### Overview of minimum direct gap, electron affinity and ionisation energy in films with (11-20) faces that contain silicon

Calculated with HSE06 in VASP, the minimum direct gap, electron affinity and ionisation energy of 15 films with (11-20) faces that contain silicon are collected in the table below. All calculations start from structures relaxed with PBE.

| crystal | crystal structure | film | minimum direct gap (eV) | electron affinity (eV) | ionisation energy (eV) |
|---|---|---|---|---|---|
| SrCaAl4Si4(11-20) | – | 8 Å, Sr at the surface | 1.080 | 2.92 | 3.7 |
| Zn2Si2BiAsP2(11-20) | – | 8 Å, Bi at the surface | 0.391 | 4.02 | 4.2 |
| CaMgAl4Si4(11-20) | – | 8 Å, Mg at the surface | 0.665 | 4.01 | 4.5 |
| Si(11-20) | R-3 | 16.5 Å, H-capped | 0.901 | 3.86 | 4.7 |
| TiSiC2(11-20) | P6_3mc | 8.0 Å | 1.687 | 3.08 | 4.7 |
| Si3Sn(11-20) | P3m1 | 12.2 Å, H-capped | 1.944 | 3.32 | 4.8 |
| SiGe3(11-20) | P3m1 | 12.0 Å, H-capped | 1.662 | 3.31 | 4.8 |
| SiGe4Sn(11-20) | P3m1 | 8.3 Å, H-capped | 1.810 | 3.39 | 4.9 |
| SiGe(11-20) | P-3m1 | 7.9 Å, H-capped | 2.415 | 3.06 | 5.2 |
| Si2Sn(11-20) | P-3m1 | 6.2 Å, H-capped | 2.120 | 3.16 | 5.3 |
| Si3SnC4(11-20) | P3m1 | 8.1 Å | 0.994 | 4.46 | 5.4 |
| SiGe5(11-20) | P3m1 | 4.0 Å, H-capped | 2.801 | 2.80 | 5.4 |
| Si3GeSn2(11-20) | P3m1 | 4.2 Å, H-capped | 2.686 | 2.80 | 5.5 |
| Si2GeSn(11-20) | P3m1 | 6.2 Å, H-capped | 3.053 | 2.82 | 5.5 |
| MgSiO3(11-20) | R3c | 9.8 Å | 5.051 | 2.68 | 7.7 |

In most cases, the crystals whose minimum direct gap is larger have a smaller electron affinity. Compared with SrCaAl4Si4(11-20), Si3Sn(11-20) has the larger minimum direct gap (1.944 eV against 1.080 eV), yet its electron affinity, at 3.32 eV against 2.92 eV, is larger. Of all entries, Si3SnC4(11-20) has the largest electron affinity, at 4.46 eV, and MgSiO3(11-20) the smallest, at 2.68 eV.